The following table reports calculated distance to the site's neighbours and change in volume per atom for 12 point defects in crystals that contain tantalum, obtained with PBE in VASP 6.6.1.

| crystal | crystal structure | defect | mean distance to neighbours (Å) | change in volume (%) |
|---|---|---|---|---|
| TaRuN | P4/nmm | As-doped, cell of 24 atoms | 2.792 | 19.671 |
| Ti3TaSi8 | Amm2 | 12.5% Sb | 2.768 | 6.935 |
| Ta2NbSi6 | C222 | Hf-doped, cell of 36 atoms | 2.741 | 0.738 |
| Ti2TaCo9 | P4/mmm | 11.1% Al | 2.626 | 3.187 |
| TaAs | I4_1md | P-doped, cell of 36 atoms | 2.573 | -0.554 |
| NaTa2AgS6 | C2/m | Ti-doped, cell of 30 atoms | 2.570 | -0.740 |
| TiTaC2 | R-3m | P-doped, cell of 28 atoms | 2.383 | 3.342 |
| Ta4CN2 | I4/mmm | 25% O | 2.280 | 0.569 |
| Ta2NbC3 | Immm | W-doped, cell of 30 atoms | 2.228 | -0.498 |
| ScTaPb2O6 | Amm2 | Sb-doped, cell of 30 atoms | 2.050 | -0.717 |
| Ta2O5 | Pmmn | 25% Mo | 1.993 | -1.073 |
| LaYTa2O8 | P2 | N-doped, cell of 24 atoms | 1.961 | 0.731 |

For the majority of entries, a crystal whose change in volume per atom is larger than that of another also has a larger distance to the site's neighbours. Comparing N-doped LaYTa2O8 and Ti-doped NaTa2AgS6 shows a deviation from this behaviour, since N-doped LaYTa2O8 combines a larger change in volume per atom (0.731 % against -0.740 %) with a distance to the site's neighbours that is smaller (1.961 Å against 2.570 Å).

Hf-doped Ta2NbSi6 and N-doped LaYTa2O8 have nearly the same change in volume per atom (0.738 % and 0.731 %) but clearly different values of the distance to the site's neighbours (2.741 Å and 1.961 Å). With a change in volume per atom of 19.671 %, As-doped TaRuN stands at the upper end of the range, while Ta2O5 with 25% Mo, at -1.073 %, marks the lower end.